### Maximum gap near the Fermi level and distance to the site's neighbours of point defects in crystals that contain tellurium

Listed here are 6 point defects in crystals that contain tellurium together with their maximum gap near the Fermi level and distance to the site's neighbours, each obtained from a PBE calculation in VASP 6.6.1.

```json
[
  {"crystal": "InTe", "crystal structure": "–", "defect": "12.5% I, sheet", "max. gap near the Fermi level (eV)": 1.119, "mean distance to neighbours (Å)": 3.08},
  {"crystal": "SnSb2Te4", "crystal structure": "–", "defect": "25% P, sheet", "max. gap near the Fermi level (eV)": 0.480, "mean distance to neighbours (Å)": 2.86},
  {"crystal": "TeO2", "crystal structure": "P4_32_12", "defect": "P-doped, cell of 24 atoms", "max. gap near the Fermi level (eV)": 1.149, "mean distance to neighbours (Å)": 2.48},
  {"crystal": "Hf3TeS5", "crystal structure": "–", "defect": "Sb-doped, sheet, cell of 36 atoms", "max. gap near the Fermi level (eV)": 0.520, "mean distance to neighbours (Å)": 2.96},
  {"crystal": "Cd4TeSe3", "crystal structure": "Cm", "defect": "12.5% Sb", "max. gap near the Fermi level (eV)": 0.503, "mean distance to neighbours (Å)": 2.91},
  {"crystal": "Sb2Te2Se", "crystal structure": "–", "defect": "S-doped, sheet, cell of 35 atoms", "max. gap near the Fermi level (eV)": 0.788, "mean distance to neighbours (Å)": 2.71}
]
```

Whatever the distance to the site's neighbours, the maximum gap near the Fermi level varies without any evident dependence on it in this set. No crystal here exceeds P-doped TeO2 in maximum gap near the Fermi level, and none falls below SnSb2Te4 with 25% P, whose value of 0.480 eV compares with 1.149 eV for P-doped TeO2.